Computed density of states near the Fermi level and work function for a set of films that contain carbon

This table collects the density of states near the Fermi level and work function of 8 films that contain carbon. The values come from PBEsol calculations carried out in CP2K. The geometries come from an earlier relaxation with PBE.

```
crystal          crystal structure    film  DOS within 0.2 eV of the Fermi level (states/eV per atom)  work function (eV)
WMoC2(10-10)                 P-3m1   7.6 Å                                                       0.37                4.87
WSiC2(11-20)                  P3m1   7.8 Å                                                       0.37                4.63
HfVWC3(11-20)                 P3m1   4.7 Å                                                       0.55                4.21
NbWMoC3(010)                  Amm2   4.4 Å                                                       0.68                4.19
Hf3CN2(10-10)                P-3m1  11.2 Å                                                       0.24                4.06
HfNb2VC4(11-20)                R3m   7.9 Å                                                       0.41                3.88
Hf2CN(100)                    C2/m  14.6 Å                                                       0.24                3.24
Nb2C(10-10)              CdI2 type  13.6 Å                                                       0.66                3.23
```

With almost equal work functions, 3.24 eV for Hf2CN(100) and 3.23 eV for Nb2C(10-10), the two crystals still differ markedly in density of states near the Fermi level: 0.24 states/eV per atom against 0.66 states/eV per atom. No clear relation between work function and density of states near the Fermi level is apparent in this table. Crystals that contain niobium, 3 in number, show a mean density of states near the Fermi level of 0.58 states/eV per atom, while the others show 0.35 states/eV per atom.